### Point defects in crystals that contain arsenic: distance to the site's neighbours and maximum gap near the Fermi level

This table lists distance to the site's neighbours and maximum gap near the Fermi level for 9 point defects in crystals that contain arsenic, all calculated with PBEsol in VASP.

```
crystal,crystal structure,defect,mean distance to neighbours (Å),max. gap near the Fermi level (eV)
AlAs,wurtzite,"Zn-doped, cell of 36 atoms",2.4389,1.6
Al3AsP2,Imm2,20% S,2.4323,1.4
Al2InAsP2,Imm2,"Cd-doped, cell of 30 atoms",2.5733,0.9
AlCdAsSe,R3m,"Hg-doped, cell of 28 atoms",2.6415,0.8
As2Se3,–,"6.25% Si, sheet",2.5019,0.7
B2SbAs,R3m,"P-doped, cell of 64 atoms",2.0322,0.6
Ga2AsP,P-4m2,12.5% N,2.0418,0.5
Ga3SbAsP,Imm2,"Al-doped, cell of 30 atoms",2.5095,0.3
AlIn4As5,I-4m2,25% Mg,2.6375,0.3
```

Hg-doped AlCdAsSe has the largest distance to the site's neighbours here, 2.6415 Å. At the other end is P-doped B2SbAs, with 2.0322 Å. Between distance to the site's neighbours and maximum gap near the Fermi level there's no clear relation in this table. The 5 crystals that contain aluminium have a mean distance to the site's neighbours of 2.5447 Å, the rest 2.2713 Å.